This report covers 7 sheets that contain selenium. Their mean nearest-neighbour distance and minimum direct gap were obtained from r2SCAN+SOC calculations carried out in the unnamed plane-wave code and are given in the following table.

| crystal | mean nearest-neighbour distance (Å) | minimum direct gap (eV) |
|---|---|---|
| GaInSe2 | 2.5614 | 1.959 |
| HfSe2 | 2.6939 | 1.464 |
| WMoSe4 | 2.5300 | 1.387 |
| ZrPtSnSe6 | 2.5742 | 1.280 |
| HfSeS | 2.6066 | 1.270 |
| ZrHfSnSe6 | 2.6897 | 0.828 |
| TiSn3SeS7 | 2.5022 | 0.779 |

The largest mean nearest-neighbour distance in the table belongs to HfSe2 (2.6939 Å), the smallest to TiSn3SeS7 (2.5022 Å). The data do not show any evident connection between the mean nearest-neighbour distance and the minimum direct gap.